# Crystals of space group P-1 that contain oxygen and their lattice parameter b, lattice parameter a and band gap

We use SIESTA 5.4.2 with LDA to calculate the lattice parameter b, lattice parameter a and band gap of 7 crystals of space group P-1 that contain oxygen. The table shows the results. We obtain the mean atomic mass from the formula, not from the calculations.

```
crystal      b (Å)   a (Å)  mean atomic mass (u)  band gap (eV)
Sn5PbO8      5.886  4.8331                 66.34          1.171
ZnSn3O4      5.902  5.8388                 60.69          0.781
HfSiGePbO8   5.474  4.6551                 51.20          1.035
Hf2SiGeO8    5.338  4.5687                 48.81          2.679
Zr2HfTiO8    5.666  4.7520                 44.73          2.487
Zn3CdSe4O12  5.857  5.1091                 40.82          3.204
HfSi2GeO8    5.179  4.3906                 36.27          2.565
```

Of all the crystals here, ZnSn3O4 shows the largest lattice parameter a, at 5.8388 Å, while HfSi2GeO8 shows the smallest lattice parameter a, at 4.3906 Å. As a rule, the table shows a larger lattice parameter b for crystals whose lattice parameter a is larger. Compared with Sn5PbO8, Zn3CdSe4O12 goes against the trend. It has a larger lattice parameter a, 5.1091 Å instead of 4.8331 Å, and still its lattice parameter b of 5.857 Å is smaller than the 5.886 Å of Sn5PbO8. For the lattice parameter a, we find a mean of 4.5916 Å among the 4 crystals that contain hafnium and a mean of 5.2603 Å among the others.